### Mean nearest-neighbour distance and density of crystals of space group P6_3mc

In this section we compare 21 crystals of space group P6_3mc. With PET-MAD-S 1.6+D3(BJ) in UPET, we calculate their mean nearest-neighbour distance and density, which the table lists. We do not calculate the mean atomic mass. We take it from the formula of each crystal.

```
crystal  mean nearest-neighbour distance (Å)  density (g/cm³)  mean atomic mass (u)
WSeS                                    2.45            8.483                  98.3
SnC                                     2.18            6.817                  65.4
SnO2                                    2.09            6.367                  50.2
BiSeCl                                  2.87            6.065                 107.8
MoPBr                                   2.48            5.916                  68.9
ZnTe                                    2.63            5.728                  96.5
SnSeS                                   2.63            5.207                  76.6
In2SeS                                  2.58            5.080                  85.2
GaSe                                    2.45            5.061                  74.3
NaSnN                                   2.28            5.059                  51.9
LaTeCl                                  3.02            5.012                 100.7
Al2InN3                                 1.92            4.883                  35.1
CdS                                     2.53            4.803                  72.2
CdCl2                                   2.64            4.110                  61.1
GaAl3N4                                 1.89            4.064                  25.8
AlGa2P3                                 2.35            3.576                  43.2
TiSiC2                                  1.91            3.575                  25.0
SiC                                     1.88            3.249                  20.0
K5AuSbP                                 3.01            3.242                  68.1
Al3GaP4                                 2.36            2.817                  34.3
MgS                                     2.44            2.094                  28.2
```

The largest mean nearest-neighbour distance we find is that of LaTeCl, 3.02 Å, and the smallest mean nearest-neighbour distance is that of SiC, 1.88 Å. As a rule, the table shows a larger mean nearest-neighbour distance for crystals whose mean atomic mass is higher. The trend breaks for WSeS and K5AuSbP. Although the mean atomic mass of WSeS is higher (98.3 u, compared with 68.1 u for K5AuSbP), the mean nearest-neighbour distance of WSeS is smaller (2.45 Å, compared with 3.01 Å).